# Computed density of states near the Fermi level and formation energy for crystals of space group P-6m2 that contain nitrogen

Calculations with LDA, carried out in SIESTA, provided the density of states near the Fermi level and formation energy of the 10 crystals of space group P-6m2 that contain nitrogen given in the table.

```
crystal,DOS within 0.2 eV of the Fermi level (states/eV per atom),formation energy (eV/atom)
ZrMoN2,0.559,-1.4937
MgSiN2,0.550,0.0521
SiSnN2,0.518,0.2290
Ta2MoN3,0.381,-1.4912
Nb2MoCN2,0.306,-1.0850
Na2NCl,0.283,-1.1439
HfTiN2,0.257,-2.3178
Zr2CN,0.223,-1.5706
Hf2CN,0.209,-1.6192
TaNb3N4,0.194,-1.7573
```

In general, a higher formation energy is accompanied by a higher density of states near the Fermi level. Counter to this tendency, the density of states near the Fermi level of Nb2MoCN2 (0.306 states/eV per atom) is lower than that of ZrMoN2 (0.559 states/eV per atom), even though the formation energy of Nb2MoCN2 is higher (-1.0850 eV/atom vs -1.4937 eV/atom). For ZrMoN2 and Ta2MoN3, nearly identical formation energies (-1.4937 eV/atom vs -1.4912 eV/atom) are accompanied by distinctly different densities of states near the Fermi level (0.559 states/eV per atom vs 0.381 states/eV per atom). The highest formation energy in the table is found for SiSnN2, at 0.2290 eV/atom, and the lowest for HfTiN2, at -2.3178 eV/atom.